In the following table, 10 films that contain lithium are compared by their surface energy and minimum direct gap, as calculated with r2SCAN in the unnamed plane-wave code.

\begin{tabular}{lrrrr}
\hline
crystal & crystal structure & film & surface energy (J/m²) & minimum direct gap (eV) \\
\hline
LiInO2(100) & I4\_1/amd & 6.5 Å & 0.9 & 2.596 \\
Li2ScInO4(100) & I-4m2 & 4.2 Å & 0.9 & 3.239 \\
Li2PdO2(010) & Immm & 5.7 Å & 0.8 & 1.793 \\
Li2GeO3(100) & Cmc2\_1 & 14.5 Å & 0.7 & 4.525 \\
BaLi2GeS4(100) & I-42m & 13.4 Å & 0.5 & 2.610 \\
Li2SnN2(11-20) & P-3m1 & 6.5 Å & 1.5 & 1.229 \\
LiAlO2(11-20) & R-3m & 14.0 Å & 2.3 & 4.282 \\
LiAgCl2(10-10) & R-3m & 8.6 Å & 0.3 & 2.435 \\
Li2TaNbO6(11-20) & R-3 & 10.3 Å & 1.2 & 3.679 \\
Li2MgZrO4(100) & I-4m2 & 6.3 Å & 1.1 & 3.446 \\
\hline
\end{tabular}

For the crystals listed, the minimum direct gap varies without any clear dependence on the surface energy. Among these crystals, LiAlO2(11-20) shows the highest surface energy (2.3 J/m²), while LiAgCl2(10-10) shows the lowest (0.3 J/m²).